Using PBE+U in VASP 6.6.1, we obtained the formation energy, volume per atom and net spin moment per atom of 8 crystals of three elements. The table shows them. Mean atomic masses are taken from the formula alone.

| crystal | structure | formation energy (eV/atom) | mean atomic mass (u) | volume per atom (Å³) | net moment per atom (μB) |
|---|---|---|---|---|---|
| Eu2ReTc3 | P6_3/mmc | 0.391 | 130.2 | 19.26 | 2.31 |
| Eu2Mg17Ir4 | I-42m | -0.196 | 64.6 | 22.11 | 0.62 |
| MnTlF5 | Pnma | -2.479 | 50.6 | 16.30 | 0.00 |
| Fe2PbF8 | I422 | -2.488 | 42.8 | 15.12 | 0.00 |
| Cr5TlO8 | Pmna | -1.934 | 42.3 | 12.01 | 1.21 |
| CoCu3F6 | P2_1/c | -1.719 | 36.4 | 12.67 | 0.20 |
| CsCo3F10 | Pma2 | -2.289 | 35.7 | 13.45 | 0.00 |
| SrV6O16 | Amm2 | -2.338 | 28.2 | 11.67 | 0.00 |

In most cases, a larger net spin moment per atom goes with a higher formation energy. An exception is Cr5TlO8. Its net spin moment per atom of 1.21 μB is larger than the 0.62 μB of Eu2Mg17Ir4. Its formation energy of -1.934 eV/atom is lower than the -0.196 eV/atom of Eu2Mg17Ir4. The formation energy is highest for Eu2ReTc3, at 0.391 eV/atom, and lowest for Fe2PbF8, at -2.488 eV/atom. The 4 crystals that contain fluorine have a mean formation energy of -2.244 eV/atom. The others have a mean of -1.019 eV/atom.